### Summary of change in volume per atom and substitution energy in arsenic-doped crystals

For 13 arsenic-doped crystals, change in volume per atom and substitution energy were calculated with PBE+D3(BJ) in VASP and are tabulated below.

| crystal | crystal structure | defect | change in volume (%) | substitution energy (eV) |
|---|---|---|---|---|
| VSeS | P6_3mc | As-doped, cell of 24 atoms | −0.055 | 1.5 |
| Hf3SeS5 | P3m1 | As-doped, cell of 36 atoms | −0.085 | 2.7 |
| TaS2 | P6_3/mmc | As-doped, cell of 24 atoms | −0.086 | 2.3 |
| Ta2W2Te3Se5 | P3m1 | As-doped, cell of 36 atoms | −0.246 | 1.7 |
| ZrSnS4 | P2/m | As-doped, cell of 24 atoms | −0.575 | 2.3 |
| NbMoSe2S2 | P3m1 | As-doped, cell of 24 atoms | −0.595 | 1.4 |
| PtSn2S6 | P-3m1 | As-doped, cell of 36 atoms | −0.699 | 0.9 |
| Te | C2 | As-doped, +1.5% biaxial strain in the (11-20) plane, cell of 24 atoms | −0.747 | 0.5 |
| Ga3InSeS3 | P3m1 | As-doped, cell of 32 atoms | −0.906 | 1.7 |
| VMoSe2S2 | P3m1 | As-doped, cell of 24 atoms | −1.003 | 1.4 |
| GaInTeSe | P-6m2 | As-doped, cell of 32 atoms | −1.794 | 0.8 |
| MoSnSe4 | P-6m2 | As-doped, cell of 24 atoms | −2.035 | 0.9 |
| InSbTe2Se | R3m | As-doped, cell of 35 atoms | −2.208 | 0.8 |

Crystals whose change in volume per atom is larger tend to have a higher substitution energy as well. Compared with As-doped ZrSnS4, As-doped VSeS has a larger change in volume per atom (−0.055 %, −0.575 %) and still a lower substitution energy (1.5 eV, 2.3 eV). Compared with As-doped MoSnSe4, As-doped Te too has a larger change in volume per atom (−0.747 % to −2.035 %) and yet a lower substitution energy (0.5 eV to 0.9 eV). Values of change in volume per atom run from −2.208 % (As-doped InSbTe2Se) up to −0.055 % (As-doped VSeS). The 3 crystals that contain indium have a mean change in volume per atom of −1.636 %, the others one of −0.613 %.

The energies given are for neutral defects and for exchange of atoms with the pure elements.